# Volume per atom and density of states near the Fermi level, calculated for crystals of space group R-3m

We calculated volume per atom and density of states near the Fermi level for 19 crystals of space group R-3m with r2SCAN, running the unnamed code. The values follow.

```
crystal,volume per atom (Å³),DOS within 0.2 eV of the Fermi level (states/eV per atom)
LaY4P5,23.90,0.07
MgIn2As2,24.88,0.07
CoNiSi4,12.65,0.17
Ag3Au3Sn2,19.19,0.24
LaHfN2,14.31,0.26
FeCuSi4,13.27,0.28
TiNiSi4,14.61,0.32
Cd3HgSe4,23.19,0.32
Ta2Nb3C5,11.20,0.34
Ta2Al3Pt,15.44,0.40
TiTaN2,10.07,0.41
Sc2AsO,15.42,0.41
Zr3C2,15.73,0.43
Au3Pt2,16.52,0.43
AlGaFe3,13.63,0.47
Sb3Te2,32.38,0.52
ZrAlC2,11.51,0.57
InSb,28.20,0.61
PtIr,14.73,1.26
```

TiNiSi4 and PtIr have nearly the same volume per atom, 14.61 Å³ and 14.73 Å³, but clearly different densities of states near the Fermi level, 0.32 states/eV per atom and 1.26 states/eV per atom. Across these crystals, volume per atom and density of states near the Fermi level appear unrelated. Split by whether they contain platinum, the crystals give mean densities of states near the Fermi level of 0.70 states/eV per atom for the 3 that do and 0.34 states/eV per atom for the others.